## Computed band gap and mean nearest-neighbour distance of crystals of space group I-4

Calculations with PBEsol in VASP supplied the band gap and mean nearest-neighbour distance of the 8 crystals of space group I-4 shown in the table. The mean atomic mass is given by the composition alone and requires no calculation of the crystal.

```
crystal     band gap (eV)  mean atomic mass (u)  mean nearest-neighbour distance (Å)
ZnSi2GeP4           0.000                    40                                 2.29
CdCu2SnS4           0.000                    61                                 2.33
MgAg2SnSe4          0.194                    84                                 2.58
MgAg2SnTe4          0.197                   109                                 2.75
MgAg2SnS4           0.692                    61                                 2.45
AlAgSiTe4           0.912                    96                                 2.59
ScTaGe2O8           3.463                    42                                 1.83
Si5GeN8             3.568                    23                                 1.75
```

Crystals with a larger mean nearest-neighbour distance generally have a higher mean atomic mass as well. One departure from the trend concerns ZnSi2GeP4 and ScTaGe2O8. The mean nearest-neighbour distance is 2.29 Å for ZnSi2GeP4 and 1.83 Å for ScTaGe2O8, while the mean atomic mass is 40 u and 42 u respectively, so the mean atomic mass of ZnSi2GeP4 is lower. Replacing one element by the heavier members of its group raises the mean nearest-neighbour distance at every step: MgAg2SnS4 2.45 Å, MgAg2SnSe4 2.58 Å, MgAg2SnTe4 2.75 Å.

Band gaps calculated with PBEsol are usually smaller than measured values. The results say nothing about whether all of these crystals can be produced, and some are purely hypothetical.